Table of band gap and bulk modulus for crystals of space group C2/m

Calculations with r2SCAN in VASP 6.6.1 gave the band gap and bulk modulus of 8 crystals of space group C2/m shown in the table.

| crystal | band gap (eV) | bulk modulus (GPa) |
|---|---|---|
| Pb2SeS | 0.7 | 54 |
| MgVSe2 | 1.1 | 74 |
| MgVS2 | 1.2 | 88 |
| Al3Cu | 0.0 | 105 |
| Sc2C3N6 | 2.1 | 126 |
| AlNi | 0.0 | 169 |
| MgVO2 | 1.6 | 182 |
| TaIr5 | 0.0 | 350 |

No clear dependence of band gap on bulk modulus is apparent in these data. Series with one element changing down a group: MgVO2 182 GPa, MgVS2 88 GPa, MgVSe2 74 GPa. Bulk modulus falls monotonically.